Given below are Fermi velocity and formation energy of 14 crystals that contain silicon, as calculated with PBEsol using VASP.

| crystal | structure | mean Fermi velocity (×10⁵ m/s) | formation energy (eV/atom) |
|---|---|---|---|
| Ti2SiC | R-3m | 4.080 | -0.7989 |
| NbVSiC | R3m | 3.426 | -0.4749 |
| ZrSiCN | P4/mmm | 10.743 | -0.4648 |
| ZrHfSiC | P4/mmm | 4.280 | -0.4345 |
| CoPdSi2 | P4/mmm | 4.353 | -0.4128 |
| TiNbSi2 | R-3m | 3.584 | -0.3937 |
| Ti2SiGe | C222 | 3.722 | -0.3506 |
| VSiGe | I4mm | 4.882 | -0.3454 |
| LuIn2Si | P4/mmm | 7.476 | -0.3104 |
| NbWSiC | R3m | 4.026 | -0.2219 |
| Ni2AuSi | Heusler | 6.571 | -0.1891 |
| HfNbSiC | P4/mmm | 5.064 | -0.1369 |
| ZnSiAs2 | R3m | 4.288 | -0.0707 |
| CdSiP2 | R3m | 3.701 | 0.0081 |

In this table, the Fermi velocity does not follow the formation energy in any clear way.